Notes on mean nearest-neighbour distance and surface energy in films with (110) faces that contain nickel

Below are 17 films with (110) faces that contain nickel with their mean nearest-neighbour distance and surface energy. All values were calculated in LAMMPS at the EAM level.

| crystal | crystal structure | film | mean nearest-neighbour distance (Å) | surface energy (J/m²) |
|---|---|---|---|---|
| CoNiPd2(110) | Pmm2 | 8.5 Å | 2.5420 | 1.593 |
| Fe2NiCu(110) | P4/mmm | 7.1 Å | 2.4994 | 1.603 |
| FeNi5(110) | Pmmm | 6.0 Å | 2.4491 | 1.627 |
| CoNi2Cu3(110) | Pmmm | 4.1 Å | 2.4922 | 1.649 |
| NiPd(110) | P4/mmm | 3.8 Å | 2.5487 | 1.678 |
| FeNi(110) | P4mm | 5.3 Å | 2.4887 | 1.694 |
| Fe3Ni2(110) | C2/m | 7.5 Å | 2.4032 | 1.785 |
| Ni(110) | fcc | 12.2 Å | 2.4593 | 1.978 |
| CoNiPdPt(110) | P4mm | 5.6 Å | 2.5593 | 2.105 |
| NiCu3(110) | Pmmm | 6.2 Å | 2.4988 | 2.190 |
| Ni3Pt(110) | P4/mmm | 7.4 Å | 2.4901 | 2.219 |
| ZrNi(110) | Cmcm | 12.5 Å | 2.5937 | 2.369 |
| CoNiPt2(110) | Pmmm | 6.4 Å | 2.5495 | 2.384 |
| CoNiPt(110) | I4mm | 9.3 Å | 2.4916 | 2.418 |
| Al2CoNi(110) | P4/mmm | 8.0 Å | 2.4342 | 2.432 |
| Al5CoNi4(110) | P4/m | 9.1 Å | 2.4409 | 2.488 |
| NiCu(110) | P4/mmm | 14.2 Å | 2.4978 | 2.670 |

Plotted against the mean nearest-neighbour distance, the surface energy would show no clear pattern for these entries. Similar mean nearest-neighbour distance, different surface energy: CoNi2Cu3(110) has 2.4922 Å and 1.649 J/m², NiCu(110) has 2.4978 Å and 2.670 J/m².